Calculated distance to the site's neighbours and change in volume per atom for iodine-doped crystals that contain tellurium

This table gives 7 iodine-doped crystals that contain tellurium with their distance to the site's neighbours and change in volume per atom, calculated in SevenNet with SevenNet-0.

```
crystal,crystal structure,defect,mean distance to neighbours (Å),change in volume (%)
Mo3Te4,R-3,"I-doped, cell of 28 atoms",2.7802,1.0
MgZn5Te6,Cm,"I-doped, cell of 24 atoms",2.9141,0.6
MgTe,zinc blende,"I-doped, cell of 32 atoms",2.9337,0.1
Cd3TeSeS,P3m1,"I-doped, cell of 24 atoms",3.0257,0.5
MgCdTe2,P3m1,"I-doped, +1.6% biaxial strain in the (0001) plane, cell of 36 atoms",3.0377,0.4
AgBiTe2,R-3m,"I-doped, cell of 28 atoms",3.2730,0.9
SnPb4Te2Se3,Cm,"I-doped, cell of 30 atoms",3.4071,0.9
```

Distance to the site's neighbours is largest for I-doped SnPb4Te2Se3 (3.4071 Å) and smallest for I-doped Mo3Te4 (2.7802 Å). Here distance to the site's neighbours says little about change in volume per atom. I-doped MgZn5Te6 and I-doped MgTe have nearly equal distance to the site's neighbours (2.9141 Å, 2.9337 Å) but clearly different change in volume per atom (0.6 %, 0.1 %).